# Table of crystals that contain zinc with formation energy, Debye temperature and longitudinal speed of sound

Below are 10 crystals that contain zinc. Their formation energy, Debye temperature and longitudinal speed of sound were calculated with SevenNet-l3i5. The program was SevenNet 0.13.0.

```
crystal	structure	formation energy (eV/atom)	elastic Debye temperature (K)	longitudinal speed of sound (km/s)
Sc2Zn3O6	R3m	-2.3263	476.52	6.7
Ba3Mg2ZnB3O9F3	R3	-2.8474	368.17	5.3
MgZn2Si2GeP6	Cm	-0.2150	317.15	5.3
ZnCd3O4	P-43m	-1.0971	257.36	4.7
Zn6Se5S	R3	-0.7217	251.20	4.3
ZnAg2SiS4	Pmn2_1	-0.4932	244.57	4.4
Zn3GaNi3Sb	Amm2	-0.1120	232.92	4.3
ZnHgS2	P3m1	-0.4346	209.78	3.7
Zn2Cd2Te2SeS	Amm2	-0.5451	195.23	3.6
ZnCu2GeTe4	Ama2	-0.1597	172.45	3.3
```

Zn3GaNi3Sb has the highest formation energy, with −0.1120 eV/atom. Ba3Mg2ZnB3O9F3 has the lowest, with −2.8474 eV/atom. Crystals with a higher formation energy mostly have a lower Debye temperature. An exception is MgZn2Si2GeP6. Its formation energy of −0.2150 eV/atom is higher than the −0.5451 eV/atom of Zn2Cd2Te2SeS. Its Debye temperature of 317.15 K is higher than the 195.23 K of Zn2Cd2Te2SeS. Averaged over the 3 crystals that contain oxygen, the formation energy is −2.0903 eV/atom. Averaged over the others, it is −0.3830 eV/atom.